Values for density and volume per atom of 8 crystals with the hcp structure come from revPBE calculations run in the unnamed plane-wave code.

| crystal | density (g/cm³) | volume per atom (Å³) |
|---|---|---|
| Pt | 20.29 | 16.0 |
| Ru | 12.06 | 13.9 |
| Tl | 10.26 | 33.1 |
| Co | 8.82 | 11.1 |
| Zn | 6.93 | 15.7 |
| V | 6.00 | 14.1 |
| Si | 3.21 | 14.5 |
| Rb | 1.43 | 99.5 |

At 99.5 Å³, the volume per atom of Rb is the largest here. The volume per atom of Co, 11.1 Å³, is the smallest. There is no clear relation between the volume per atom and the density in this table.

For reference: density = mean atomic mass / volume per atom, and with u and Å³ the result times 1.6605 is in g/cm³. Pt and Zn have nearly the same volume per atom (16.0 Å³, 15.7 Å³) but clearly different density: 20.29 g/cm³ vs 6.93 g/cm³.